Shear modulus, elastic constant C13, density and elastic constant C11 of crystals of two elements

This table presents the shear modulus, elastic constant C13, density and elastic constant C11 of 11 crystals of two elements. The values were computed with GFN1-xTB using tblite.

```
crystal,shear modulus (GPa),C13 (GPa),density (g/cm³),C11 (GPa)
TaW6 (I4/mmm),147,225,18.157,442.35
TaRu11 (R32),151,117,12.729,427.30
TaNb6 (I4/mmm),42,87,9.345,156.88
RuO2 (rutile),69,119,6.981,226.51
GeSn4 (R-3m),18,46,5.712,86.11
Ge7Sn5 (P3),25,42,5.561,98.57
GeC (R-3m),93,61,5.438,282.84
SiSn4 (R-3m),7,43,5.318,69.73
CuCl (wurtzite),12,48,3.930,75.18
Si5Sn (P31m),38,45,3.076,134.70
BP (R-3m),125,67,2.866,325.65
```

The elastic constant C11 ranges from 69.73 GPa for SiSn4 to 442.35 GPa for TaW6. As a rule, those crystals whose elastic constant C11 is higher also have a shear modulus that is higher. Not every pair follows the trend. TaW6, whose elastic constant C11 is higher than that of TaRu11 (442.35 GPa versus 427.30 GPa), has a shear modulus of 147 GPa, which is lower than the 151 GPa found for TaRu11. Averaged over the 3 crystals that contain tantalum, the elastic constant C11 is 342.18 GPa. For the remaining crystals the average is 162.41 GPa.